**Band gap and electron affinity across a set of films with (11-20) faces**

The entries of the following table give the band gap and electron affinity of 7 films with (11-20) faces, as computed with vdW-DF2 in SIESTA. All structures entering these calculations had previously been relaxed with PBEsol.

```json
[
  {"crystal": "CsKBr2(11-20)", "crystal structure": "P-3m1", "film": "9.4 Å", "band gap (eV)": 3.995, "electron affinity (eV)": 1.701},
  {"crystal": "GaInSbAs(11-20)", "crystal structure": "R3m", "film": "8.6 Å", "band gap (eV)": 0.788, "electron affinity (eV)": 4.012},
  {"crystal": "InGaZnO4(11-20)", "crystal structure": "R3m", "film": "8.3 Å", "band gap (eV)": 1.486, "electron affinity (eV)": 4.921},
  {"crystal": "CsNiCl3(11-20)", "crystal structure": "P6_3/mmc", "film": "14.2 Å", "band gap (eV)": 0.747, "electron affinity (eV)": 4.685},
  {"crystal": "Mn2SeS(11-20)", "crystal structure": "P3m1", "film": "4.0 Å", "band gap (eV)": 0.191, "electron affinity (eV)": 4.773},
  {"crystal": "Al3SbAs2(11-20)", "crystal structure": "P3m1", "film": "8.3 Å", "band gap (eV)": 1.129, "electron affinity (eV)": 4.070},
  {"crystal": "Sc3C2F(11-20)", "crystal structure": "P-3m1", "film": "5.0 Å", "band gap (eV)": 0.208, "electron affinity (eV)": 2.873}
]
```

Neither a rising nor a falling tendency of the electron affinity with the band gap can be made out in these data. At 3.995 eV, the band gap of CsKBr2(11-20) is largest among these crystals, and at 0.191 eV, that of Mn2SeS(11-20) is smallest.